# Calculated net spin moment per atom and density of states near the Fermi level of crystals that contain manganese

For 18 crystals that contain manganese, the net spin moment per atom and density of states near the Fermi level were calculated with WC using SIESTA, and the results are given in the following table. These calculations were based on structures that had earlier been relaxed with PBEsol.

```
crystal     structure  net moment per atom (μB)  DOS within 0.2 eV of the Fermi level (states/eV per atom)
MnCo2Si       Heusler                       1.2                                                        0.3
MgMnGe         P4/nmm                       0.7                                                        0.5
MnNi2Sb       Heusler                       1.0                                                        0.5
MnSn2          I4/mcm                       0.7                                                        0.6
MnZnGe         P4/nmm                       0.6                                                        0.6
Mn2BiAs         P-6m2                       1.5                                                        0.6
MnNi2Sn       Heusler                       1.0                                                        0.6
Mn3Pd3AsP2        P-6                       1.2                                                        0.7
MnFe3Pt2       P4/mmm                       2.1                                                        0.7
MnCoGe       P6_3/mmc                       1.0                                                        0.8
Mn3Sn        P6_3/mmc                       1.3                                                        0.9
Mn2PdPt         F-43m                       2.0                                                        1.0
MnFeCo4Ni2       P3m1                       1.1                                                        1.1
MnCo3Pt2       P4/mmm                       1.1                                                        1.1
MnNi6Pt         Fm-3m                       0.9                                                        1.1
Mn2Fe2Co         C2/m                       1.7                                                        1.3
Mn3Ga           Pm-3n                       0.3                                                        1.4
MnNi6Pt        P4/mmm                       0.9                                                        1.5
```

The largest net spin moment per atom in the table was that of MnFe3Pt2 (2.1 μB), and the smallest was that of Mn3Ga (0.3 μB). The values did not reveal any clear connection between the net spin moment per atom and the density of states near the Fermi level. A mean net spin moment per atom of 1.6 μB was found for the 3 crystals that contain iron, against 1.0 μB for the rest.